**Calculated volume per atom and minimum direct gap of crystals of space group P3m1 that contain selenium**

All values below come from rev-vdW-DF2 calculations in Quantum ESPRESSO and give the volume per atom and minimum direct gap of 18 crystals of space group P3m1 that contain selenium.

| crystal | volume per atom (Å³) | minimum direct gap (eV) |
|---|---|---|
| Ge2SbAsSe5 | 23.98 | 0.22 |
| WTeSe | 23.09 | 0.30 |
| AlInTeSe | 30.54 | 0.34 |
| Ge2Sn3Se5S5 | 23.23 | 0.38 |
| WMo2Te4Se2 | 24.61 | 0.57 |
| Mo2TeSe2S | 20.94 | 0.73 |
| Mo4Te5Se3 | 23.58 | 0.77 |
| Pt2SnSe3S3 | 21.16 | 0.78 |
| Mo4Te2Se3S3 | 20.69 | 0.78 |
| Sn5Se7S3 | 25.41 | 0.79 |
| Pt2SeS3 | 19.89 | 0.81 |
| Ga8Se5S3 | 23.70 | 0.92 |
| Zr3Hf2Se3S7 | 23.23 | 0.95 |
| W2TeSe3 | 21.79 | 1.12 |
| W2Mo2SeS7 | 18.26 | 1.16 |
| ZrSeS | 23.87 | 1.20 |
| ScAlSe3 | 24.65 | 1.22 |
| Al2TeSe | 28.19 | 1.23 |

The table shows no consistent connection between volume per atom and minimum direct gap. The largest volume per atom belongs to AlInTeSe (30.54 Å³), the smallest to W2Mo2SeS7 (18.26 Å³). The 3 crystals that contain aluminium have a mean volume per atom of 27.79 Å³, the rest 22.50 Å³.